**Calculated volume per atom and density for crystals of three elements**

We calculated the volume per atom and density of 8 crystals of three elements with PET-OMAD-S, using UPET. The table collects the results. Mean atomic mass is given for reference. It is determined by the formula, not computed.

| crystal | structure | volume per atom (Å³) | density (g/cm³) | mean atomic mass (u) |
|---|---|---|---|---|
| SnPN3 | Amm2 | 13.771 | 4.62 | 38 |
| BaAg2As2 | I4/mmm | 22.658 | 7.37 | 101 |
| Pd3AsP | Pmm2 | 17.686 | 7.98 | 85 |
| Ag3SBr | Fmm2 | 21.422 | 6.75 | 87 |
| Zr2Nb4C3 | C2/m | 14.697 | 7.41 | 66 |
| SrRu2As2 | I4/mmm | 19.027 | 7.67 | 88 |
| GaRu2P | P2_1 | 13.485 | 9.32 | 76 |
| AlCuTe2 | R-3m | 21.663 | 6.63 | 86 |

- The volume per atom ranges from 13.485 Å³ for GaRu2P up to 22.658 Å³ for BaAg2As2.
- Crystals with a larger volume per atom mostly have a higher mean atomic mass too.
- SrRu2As2 and AlCuTe2 are one counterexample. The volume per atom of AlCuTe2 (21.663 Å³) is larger than that of SrRu2As2 (19.027 Å³), but the mean atomic mass of AlCuTe2 (86 u) is lower than that of SrRu2As2 (88 u).
- Split the table: 3 crystals contain phosphorus. Their mean volume per atom is 14.981 Å³, against 19.893 Å³ for the rest.